Calculated density of states near the Fermi level and surface energy for films that contain gold

The table lists density of states near the Fermi level and surface energy for 11 films that contain gold. All values were calculated with PBEsol in Quantum ESPRESSO.

```json
[
  {"crystal": "TiAu4(100)", "crystal structure": "I4/m", "film": "12.9 Å", "DOS within 0.2 eV of the Fermi level (states/eV per atom)": 0.53, "surface energy (J/m²)": 1.9},
  {"crystal": "Mn3AuPd2(010)", "crystal structure": "Cmmm", "film": "6.0 Å", "DOS within 0.2 eV of the Fermi level (states/eV per atom)": 0.59, "surface energy (J/m²)": 1.7},
  {"crystal": "AuO2(001)", "crystal structure": "I4_1/amd", "film": "7.1 Å", "DOS within 0.2 eV of the Fermi level (states/eV per atom)": 1.11, "surface energy (J/m²)": 1.5},
  {"crystal": "VZn2Au(110)", "crystal structure": "P4/mmm", "film": "3.9 Å", "DOS within 0.2 eV of the Fermi level (states/eV per atom)": 0.68, "surface energy (J/m²)": 1.4},
  {"crystal": "AlCu2Au(110)", "crystal structure": "Pmmm", "film": "8.8 Å", "DOS within 0.2 eV of the Fermi level (states/eV per atom)": 0.35, "surface energy (J/m²)": 1.1},
  {"crystal": "Cu2AgAuSn2(100)", "crystal structure": "I4mm", "film": "6.2 Å", "DOS within 0.2 eV of the Fermi level (states/eV per atom)": 0.33, "surface energy (J/m²)": 0.9},
  {"crystal": "AgAuPdSn(100)", "crystal structure": "Pmn2_1", "film": "7.0 Å", "DOS within 0.2 eV of the Fermi level (states/eV per atom)": 0.47, "surface energy (J/m²)": 0.9},
  {"crystal": "CuAu5Sn6(100)", "crystal structure": "C2/m", "film": "19.8 Å", "DOS within 0.2 eV of the Fermi level (states/eV per atom)": 0.40, "surface energy (J/m²)": 0.8},
  {"crystal": "CuAu2Sn(110)", "crystal structure": "P4mm", "film": "7.5 Å", "DOS within 0.2 eV of the Fermi level (states/eV per atom)": 0.37, "surface energy (J/m²)": 0.7},
  {"crystal": "SrAu2As2(100)", "crystal structure": "P4/nmm", "film": "6.8 Å", "DOS within 0.2 eV of the Fermi level (states/eV per atom)": 0.36, "surface energy (J/m²)": 0.6},
  {"crystal": "Na2Au(101)", "crystal structure": "I4/mcm", "film": "8.8 Å", "DOS within 0.2 eV of the Fermi level (states/eV per atom)": 0.30, "surface energy (J/m²)": 0.4}
]
```

Density of states near the Fermi level and surface energy tend to move together. Where the density of states near the Fermi level is higher, the surface energy is mostly higher. CuAu5Sn6(100) goes against this. Its density of states near the Fermi level is higher than that of AlCu2Au(110), 0.40 states/eV per atom against 0.35 states/eV per atom. Yet its surface energy is lower: 0.8 J/m² against 1.1 J/m².

Split the table in two. The 4 crystals that contain copper average 0.36 states/eV per atom in density of states near the Fermi level, the others 0.58 states/eV per atom. Compare the two ends. AuO2(001) shows the highest density of states near the Fermi level, 1.11 states/eV per atom. Na2Au(101) shows the lowest density of states near the Fermi level, 0.30 states/eV per atom.